This table lists the density, volume per atom and formation energy of 6 crystals that contain aluminium, which I calculated with PBE in VASP 6.6.1. The mean atomic mass is not a result of the calculations. It follows directly from each formula.

| crystal | structure | density (g/cm³) | volume per atom (Å³) | mean atomic mass (u) | formation energy (eV/atom) |
|---|---|---|---|---|---|
| AlW2Si3 | P4mm | 9.4 | 14.08 | 80 | −0.29 |
| AlIn2SbN2 | I-4m2 | 6.0 | 18.87 | 68 | −0.21 |
| Al3GaIn2N6 | P3m1 | 5.1 | 12.55 | 39 | −0.65 |
| CaAl2In2 | Imm2 | 4.3 | 24.94 | 65 | −0.15 |
| Al6C3O2 | R-3m | 2.9 | 11.77 | 21 | −0.69 |
| MgAl | Fd-3m | 2.2 | 19.47 | 26 | 0.03 |

- I see a tendency for crystals with a larger volume per atom to have a higher formation energy too, with some exceptions.
- Compare CaAl2In2 with MgAl. With 24.94 Å³ against 19.47 Å³, CaAl2In2 has a larger volume per atom, yet its formation energy of −0.15 eV/atom is lower than the 0.03 eV/atom of MgAl.
- Of all the crystals here, CaAl2In2 has the largest volume per atom (24.94 Å³) and Al6C3O2 the smallest volume per atom (11.77 Å³).